The table below gives the change in volume per atom and distance to the site's neighbours of 10 point defects in crystals that contain oxygen, calculated with r2SCAN+D3(BJ) in the unnamed plane-wave code.

| crystal | crystal structure | defect | change in volume (%) | mean distance to neighbours (Å) |
|---|---|---|---|---|
| SrZrTeO6 | P312 | Ti-doped, cell of 54 atoms | -1.075 | 1.9759 |
| Ba2ZrO4 | I4/mmm | Sc-doped, cell of 35 atoms | -0.516 | 2.1075 |
| SiO2 | P4_2/mnm | Be-doped, cell of 48 atoms | -0.007 | 1.8102 |
| Sr2ZrHfO6 | I4/m | H-doped, cell of 30 atoms | 0.415 | 2.1337 |
| ZrSiO4 | I4_1/amd | Sb-doped, cell of 48 atoms | 0.492 | 2.2373 |
| Na2O | antifluorite | Mg-doped, cell of 48 atoms | 0.692 | 2.0711 |
| Ta2O5 | Pmmn | 12.5% Sn | 0.935 | 2.0446 |
| HfO2 | Pca2_1 | 12.5% Y | 2.709 | 2.2870 |
| BaZn2O3 | Immm | 10% In | 3.060 | 2.1499 |
| Li2O | antifluorite | As-doped, cell of 48 atoms | 7.342 | 2.2932 |

The change in volume per atom ranges from -1.075 % for Ti-doped SrZrTeO6 up to 7.342 % for As-doped Li2O. As a rule, though not without exceptions, the crystals with a larger distance to the site's neighbours are also those with a larger change in volume per atom. H-doped Sr2ZrHfO6 and Ta2O5 with 12.5% Sn illustrate an exception: the distance to the site's neighbours of H-doped Sr2ZrHfO6 (2.1337 Å) is larger than that of Ta2O5 with 12.5% Sn (2.0446 Å), but the change in volume per atom of H-doped Sr2ZrHfO6 (0.415 %) is smaller than that of Ta2O5 with 12.5% Sn (0.935 %).